Crystals that contain hafnium compared by minimum direct gaps

For 13 crystals that contain hafnium we computed the minimum direct gaps at the HSE06 level in the unnamed plane-wave code. The results are given in the following table. The geometries come from an earlier relaxation with PBE. The mean atomic mass column is derived from the formula alone and is not part of the computed results.

| crystal | structure | mean atomic mass (u) | minimum direct gap (eV) |
|---|---|---|---|
| ZrHfTi2O8 | P2 | 41 | 4.4 |
| Zr2HfTiS8 | P-4m2 | 55 | 1.2 |
| ZrHfO4 | C2/m | 56 | 6.0 |
| SrHfO3 | I4/mcm | 63 | 5.7 |
| BaCaHf2O6 | P4/mmm | 63 | 5.3 |
| HfSnO4 | I4_1md | 60 | 3.7 |
| HfTiO4 | Cm | 48 | 4.8 |
| Zr2HfTiO8 | Pmm2 | 45 | 3.8 |
| Rb2HfCl6 | Fm-3m | 62 | 5.5 |
| SrHf2PbO6 | P4mm | 75 | 4.8 |
| BaSrHfPbO6 | Pmm2 | 71 | 3.0 |
| HfSi3O8 | Pmm2 | 33 | 5.2 |
| HfWO5 | I4mm | 63 | 2.9 |

Looking at the minimum direct gap, ZrHfO4 comes out on top with 6.0 eV, and Zr2HfTiS8 comes last with 1.2 eV. Comparing the minimum direct gap with the mean atomic mass across the table shows no clear pattern. With minimum direct gaps of 5.3 eV and 5.2 eV, BaCaHf2O6 and HfSi3O8 are almost level, but the mean atomic mass separates them clearly: 63 u against 33 u.